For this table we calculated the volume per atom and density of 18 crystals that contain lithium, using MACE-MPA-0 as implemented in MACE. The mean atomic mass column needs no calculation of its own, since the formula fixes it.

| crystal | structure | volume per atom (Å³) | density (g/cm³) | mean atomic mass (u) |
|---|---|---|---|---|
| LiIn2Pt | Heusler | 18.1 | 9.910 | 107.9 |
| LiC | I4_1/acd | 11.8 | 1.333 | 9.5 |
| CsLi2I3 | Immm | 38.4 | 3.806 | 87.9 |
| LiNO2 | Imm2 | 10.7 | 2.052 | 13.2 |
| LiAu8 | I4/mmm | 17.6 | 16.576 | 175.9 |
| NaLiNbSbO6 | R3 | 11.6 | 4.871 | 34.1 |
| Li3As | P6_3/mmc | 16.3 | 2.438 | 23.9 |
| LiAlAs2O7 | C2 | 11.4 | 3.924 | 26.9 |
| SrLi2Ta2Se7 | I4/mmm | 23.4 | 6.016 | 84.7 |
| LiTiS2 | P-3m1 | 16.0 | 3.088 | 29.7 |
| LiBiO3 | R3c | 12.1 | 7.239 | 52.8 |
| RbLi2H3 | P-3m1 | 13.1 | 2.157 | 17.1 |
| LiNiP3O9 | R3 | 14.4 | 2.498 | 21.6 |
| LiZnSb | P4/nmm | 21.0 | 5.126 | 64.7 |
| CsLiZnF4 | P4/mmm | 17.1 | 3.896 | 40.2 |
| LiSbTe2 | Pmma | 28.8 | 5.540 | 96.0 |
| NaLiS2 | P6_3/mmc | 19.7 | 1.981 | 23.5 |
| Li2AgSb | F-43m | 18.1 | 5.576 | 60.9 |

The volume per atom spans from 10.7 Å³ for LiNO2 up to 38.4 Å³ for CsLi2I3. There is a general trend in the table for the mean atomic mass to be higher where the volume per atom is larger. An example that goes the other way: the volume per atom of NaLiS2 (19.7 Å³) is larger than that of LiBiO3 (12.1 Å³), and still NaLiS2 has a lower mean atomic mass, 23.5 u compared with 52.8 u. Grouping the rows helps here: the crystals that contain oxygen, 5 in all, have a mean volume per atom of 12.0 Å³, and the others have a mean of 20.0 Å³.